**The band gap and ionisation energy of films that contain indium**

Here we look at 10 films that contain indium. For each one, the table gives the band gap and ionisation energy as calculated with HSE06 using the unnamed plane-wave code. One detail to keep in mind is that the crystal structures were relaxed with PBE before these calculations were made.

| crystal | crystal structure | film | band gap (eV) | ionisation energy (eV) |
|---|---|---|---|---|
| Y2Sc2InN5(100) | C2/m | 9.6 Å | 0.18 | 3.1 |
| ScInN2(110) | P4/mmm | 4.6 Å | 0.64 | 4.1 |
| InN(10-10) | wurtzite | 6.2 Å | 1.32 | 5.7 |
| InCuO2(11-20) | R-3m | 5.0 Å | 1.36 | 5.2 |
| In2AsP(11-20) | R3m | 8.6 Å | 1.62 | 5.5 |
| Al3GaInAs5(11-20) | R3m | 8.2 Å | 1.76 | 5.6 |
| YScInN3(010) | Imm2 | 7.1 Å | 2.26 | 4.4 |
| In2WO6(001) | P4_2/mnm | 14.5 Å | 2.65 | 5.6 |
| ZnAlInO4(11-20) | R3m | 8.2 Å | 3.16 | 7.0 |
| AlInO3(11-20) | R3c | 10.4 Å | 3.21 | 7.6 |

Next, compare ionisation energy and band gap. In this table, a higher ionisation energy usually goes along with a larger band gap. Looking closely, InN(10-10) and YScInN3(010) do not fit the pattern. The ionisation energy is 5.7 eV for InN(10-10) and 4.4 eV for YScInN3(010), while the band gap is 1.32 eV for InN(10-10) and 2.26 eV for YScInN3(010), so the band gap of InN(10-10) is smaller.

Looking down the column, AlInO3(11-20) has the highest ionisation energy in the table (7.6 eV), while Y2Sc2InN5(100) has the lowest (3.1 eV). Even with almost the same ionisation energy, 5.7 eV for InN(10-10) and 5.6 eV for In2WO6(001), these two crystals differ clearly in band gap, at 1.32 eV and 2.65 eV.